**Computed mean nearest-neighbour distance, density and formation energy for crystals of space group Pmmm**

For 12 crystals of space group Pmmm we calculated the mean nearest-neighbour distance, density and formation energy with MACE-MPA-0, using MACE 0.3.16. The results are collected in the table below.

| crystal | mean nearest-neighbour distance (Å) | density (g/cm³) | formation energy (eV/atom) |
|---|---|---|---|
| Zr3TiO8 | 2.16 | 5.681 | -3.3003 |
| TiSiO4 | 1.85 | 4.125 | -2.8977 |
| Zr4CN3 | 2.30 | 7.019 | -1.5787 |
| Li7InO4 | 1.93 | 2.722 | -1.5241 |
| TiAlCoPt | 2.61 | 9.857 | -0.7112 |
| Ta3NbRu4 | 2.73 | 13.336 | -0.2984 |
| MnCoPt2 | 2.68 | 14.796 | -0.2416 |
| MnFeNiPt | 2.63 | 11.541 | -0.1986 |
| Al7NiCu4 | 2.52 | 4.401 | -0.1449 |
| TaRu2W | 2.75 | 15.114 | -0.0714 |
| FeNi2 | 2.49 | 8.512 | -0.0480 |
| CoNiPdRu | 2.60 | 10.424 | 0.2053 |

TaRu2W shows the highest density (15.114 g/cm³) and Li7InO4 the lowest (2.722 g/cm³). Broadly speaking, the density follows the mean nearest-neighbour distance: where one is larger, the other is usually higher. Al7NiCu4 and Zr4CN3 depart from this pattern: with 2.52 Å against 2.30 Å, Al7NiCu4 has the larger mean nearest-neighbour distance, yet its density of 4.401 g/cm³ is lower than the 7.019 g/cm³ found for Zr4CN3. Of the crystals in the table, 3 contain oxygen. Their mean density is 4.176 g/cm³, whereas the remaining crystals average 10.556 g/cm³.